### Net spin moment per atom and degree of spin polarisation near the Fermi level of crystals of the Cu3Au type

Below are the net spin moment per atom and degree of spin polarisation near the Fermi level of 6 crystals of the Cu3Au type. None of these numbers are measured. They come from revPBE calculations done in FLEUR MaX-R8.1. The atomic positions and cell shapes were taken from a prior PBE relaxation. The mean atomic mass is listed for reference. It is fixed by the formula rather than computed.

<table>
<tr><th>crystal</th><th>mean atomic mass (u)</th><th>net moment per atom (μB)</th><th>degree of spin polarisation (%)</th></tr>
<tr><td>Fe3Co</td><td>56.62</td><td>2.34</td><td>71.31</td></tr>
<tr><td>Fe3Pd</td><td>68.49</td><td>2.14</td><td>75.10</td></tr>
<tr><td>Fe3Pt</td><td>90.65</td><td>2.14</td><td>65.12</td></tr>
<tr><td>Ni3Pt</td><td>92.79</td><td>0.64</td><td>69.43</td></tr>
<tr><td>CrIr3</td><td>157.16</td><td>0.30</td><td>41.99</td></tr>
<tr><td>FeIr3</td><td>158.13</td><td>0.79</td><td>34.09</td></tr>
</table>

The degree of spin polarisation near the Fermi level is highest for Fe3Pd, with 75.10 %, and lowest for FeIr3, with 34.09 %. In most cases, a crystal whose mean atomic mass is higher has a degree of spin polarisation near the Fermi level that is lower. The trend does not hold everywhere. Fe3Pd has a higher mean atomic mass than Fe3Co (68.49 u vs. 56.62 u), and still its degree of spin polarisation near the Fermi level (75.10 %) is higher than that of Fe3Co (71.31 %).